Crystals of space group Amm2 that contain carbon and their calculated Fermi velocity, mean nearest-neighbour distance and density of states near the Fermi level

Calculated values of the Fermi velocity, mean nearest-neighbour distance and density of states near the Fermi level are reported for 12 crystals of space group Amm2 that contain carbon. All calculations were performed with VASP at the PBEsol level.

```
crystal,mean Fermi velocity (×10⁵ m/s),mean nearest-neighbour distance (Å),DOS within 0.2 eV of the Fermi level (states/eV per atom)
CuRuBC,3.53,1.88,0.445
LuNiC2,3.90,1.80,0.275
NbMnC2,3.56,1.86,0.526
VMnC2,2.78,1.81,0.752
LaNiC2,2.92,1.86,0.516
CoCuBC,2.70,1.83,0.534
MnCrC2,3.63,1.74,0.474
TaMnC2,3.38,1.86,0.547
FeCuBC,2.52,1.84,0.581
YNiC2,3.56,1.82,0.317
NiCuBC,3.36,1.83,0.359
MnWC2,3.90,1.78,0.441
```

The highest density of states near the Fermi level is found for VMnC2 (0.752 states/eV per atom), the lowest for LuNiC2 (0.275 states/eV per atom). A broad inverse correlation between Fermi velocity and density of states near the Fermi level is observed, with a higher Fermi velocity mostly going together with a lower density of states near the Fermi level. An exception is provided by NbMnC2 and NiCuBC: NbMnC2 has the higher Fermi velocity (3.56 ×10⁵ m/s against 3.36 ×10⁵ m/s), yet its density of states near the Fermi level is higher (0.526 states/eV per atom against 0.359 states/eV per atom).